For 11 sheets that contain lead, the energy above the bulk and mean nearest-neighbour distance were calculated with PET-MAD-S 1.6+D3(BJ) using UPET, and the results are collected in the table below.

| crystal | form | energy above the bulk (J/m²) | mean nearest-neighbour distance (Å) |
|---|---|---|---|
| MgPb3I8 | single layer | 0.18 | 3.1101 |
| SnPb3I8 | 2 layers | 0.18 | 3.2183 |
| PbI2 | 2 layers | 0.19 | 3.2412 |
| TiPbCl6 | 2 layers | 0.19 | 2.4099 |
| HgPbTe2 | 2 layers | 0.24 | 2.8882 |
| ZnPbTeSe | single layer | 0.27 | 2.6793 |
| SiPbCS | 2 layers | 0.29 | 2.0271 |
| ZnPbSe2 | 4 layers | 0.29 | 2.5757 |
| SnPbO2 | single layer | 0.41 | 2.2516 |
| CdPb3O4 | single layer | 0.43 | 2.2829 |
| SnPb3O4 | 2 layers | 0.50 | 2.1878 |

The energy above the bulk and the mean nearest-neighbour distance broadly move in opposite directions: entries whose energy above the bulk is higher mostly have a mean nearest-neighbour distance that is smaller. One departure from the trend involves CdPb3O4 and SiPbCS. The energy above the bulk is 0.43 J/m² for CdPb3O4 and 0.29 J/m² for SiPbCS, whereas the mean nearest-neighbour distance is 2.2829 Å and 2.0271 Å respectively, so the mean nearest-neighbour distance of CdPb3O4 is larger despite its higher energy above the bulk. In the same way, although the energy above the bulk of PbI2 (0.19 J/m²) is higher than that of MgPb3I8 (0.18 J/m²), the mean nearest-neighbour distance of PbI2 (3.2412 Å) is larger than that of MgPb3I8 (3.1101 Å). The mean nearest-neighbour distance ranges from 2.0271 Å for SiPbCS up to 3.2412 Å for PbI2.